## Crystals of space group F-43m: minimum direct gaps

The table gives calculated values of the minimum direct gaps for 6 crystals of space group F-43m. The calculations were done in PySCF 2.15.1 with HSE06. For the relaxation of the crystal structures, PBE was used, a different method from the one behind these values. Unlike the other columns, the mean atomic mass was not calculated in the runs but simply worked out from the formula.

\begin{tabular}{lrr}
\hline
crystal & minimum direct gap (eV) & mean atomic mass (u) \\
\hline
CsClO4 & 7.09 & 38.73 \\
RbClO4 & 6.99 & 30.82 \\
ZrSiO4 & 6.47 & 30.55 \\
SiGeO4 & 5.98 & 27.45 \\
TiSiO4 & 5.76 & 23.32 \\
KClO4 & 6.91 & 23.09 \\
\hline
\end{tabular}

- Crystals with a higher mean atomic mass mostly have a larger minimum direct gap as well, although this is a tendency and not a strict rule.
- SiGeO4 and KClO4 go against this tendency. SiGeO4 has the higher mean atomic mass of the two (27.45 u against 23.09 u), but its minimum direct gap (5.98 eV) is smaller than that of KClO4 (6.91 eV).
- The series KClO4 6.91 eV, RbClO4 6.99 eV, CsClO4 7.09 eV changes only one element, which moves down a group of the periodic table. The minimum direct gap increases at each step.
- CsClO4 has the largest minimum direct gap in the table (7.09 eV), while the smallest minimum direct gap belongs to TiSiO4 (5.76 eV).